### Results for crystals of three elements: formation energy, volume per atom and shear modulus

This memo collects calculated formation energy, volume per atom and shear modulus for 9 crystals of three elements. The calculations were run with SevenNet-l3i5 in SevenNet.

| crystal | formation energy (eV/atom) | volume per atom (Å³) | shear modulus (GPa) |
|---|---|---|---|
| Cr2MoN3 (P-62c) | -0.458 | 8.881 | 146.3 |
| SrHfI2 (P-3m1) | -0.550 | 29.544 | 25.2 |
| Ta7CrN8 (P-3m1) | -0.851 | 10.740 | 139.4 |
| CoNiB (Fmmm) | -0.257 | 8.748 | 95.9 |
| HfTi4N5 (C2/m) | -1.770 | 10.056 | 136.5 |
| Al4InN5 (R-3m) | -0.848 | 9.321 | 129.6 |
| NaMgF3 (cubic perovskite) | -3.235 | 12.354 | 41.3 |
| Ge2TeS3 (R-3m) | -0.098 | 22.491 | 17.3 |
| TiIrO4 (P2_1/c) | -1.848 | 10.925 | 75.8 |

The formation energy does not follow the volume per atom in any clear way across this set. The highest formation energy in the table belongs to Ge2TeS3 (-0.098 eV/atom), and the lowest belongs to NaMgF3 (-3.235 eV/atom).